### Worked example: longitudinal speed of sound, shear modulus, mean nearest-neighbour distance and elastic constant C11 of crystals of three elements

The table below lists the longitudinal speed of sound, shear modulus, mean nearest-neighbour distance and elastic constant C11 of 12 crystals of three elements, all calculated with PET-MAD-S 1.6 in UPET 0.3.1.

```
crystal    structure  longitudinal speed of sound (km/s)  shear modulus (GPa)  mean nearest-neighbour distance (Å)  C11 (GPa)
RbClF2          R-3m                               3.470                 12.5                               2.1154       33.9
Cd4TeS3         P3m1                               3.818                 15.6                               2.5774       75.4
MgHgS2         P-4m2                               3.995                 16.6                               2.4835       85.5
Ca3AsI3        Pm-3m                               3.848                 20.4                               3.1125       74.0
CuAuSn2           R3                               3.404                 24.0                               2.6473      110.2
Si3Ge5Pb2      I-4m2                               4.266                 31.6                               2.4928      107.7
Lu4Bi3P        Pm-3m                               3.313                 38.4                               3.0037      155.8
VRuGe          P-6m2                               5.378                 46.6                               2.5310      341.9
MgGeO3          R-3c                               6.697                 66.5                               1.7858      260.8
Ta2AsP         P-6m2                               5.087                105.1                               2.5529      240.8
ZrSiO         P4/nmm                               7.549                116.5                               2.2419      294.8
Ta4CN           P312                               5.246                125.6                               2.1605      395.5
```

Compare the shear modulus with the longitudinal speed of sound: where one is higher, the other is usually higher too. Compare Lu4Bi3P with MgHgS2. Although Lu4Bi3P has the higher shear modulus of the two (38.4 GPa against 16.6 GPa), its longitudinal speed of sound of 3.313 km/s is lower than the 3.995 km/s of MgHgS2. No crystal in the table exceeds ZrSiO in longitudinal speed of sound (7.549 km/s), and none falls below Lu4Bi3P (3.313 km/s).